The mean nearest-neighbour distance and surface energy were calculated for 8 films with (100) faces. The method is MACE-MPA-0. The program is MACE 0.3.16.

```
crystal,crystal structure,film,mean nearest-neighbour distance (Å),surface energy (J/m²)
Cr3B4(100),Immm,5.8 Å,1.90,3.4
Fe2Ni3(100),C2/m,10.7 Å,2.45,2.6
GaRu3(100),I4/mmm,7.4 Å,2.62,2.1
IrO2(100),rutile,6.7 Å,1.97,1.7
PtIrGe2(100),Pmn2_1,5.5 Å,2.46,1.3
BaAl4(100),I4/mmm,18.1 Å,2.86,0.7
NaAlGe(100),P4/nmm,10.5 Å,2.75,0.6
In5Bi2P3(100),I-4m2,8.8 Å,2.63,0.3
```

Crystals with a higher surface energy mostly have a smaller mean nearest-neighbour distance. Compare BaAl4(100) and In5Bi2P3(100). BaAl4(100) has a higher surface energy, 0.7 J/m² against 0.3 J/m². Yet its mean nearest-neighbour distance is larger, 2.86 Å against 2.63 Å.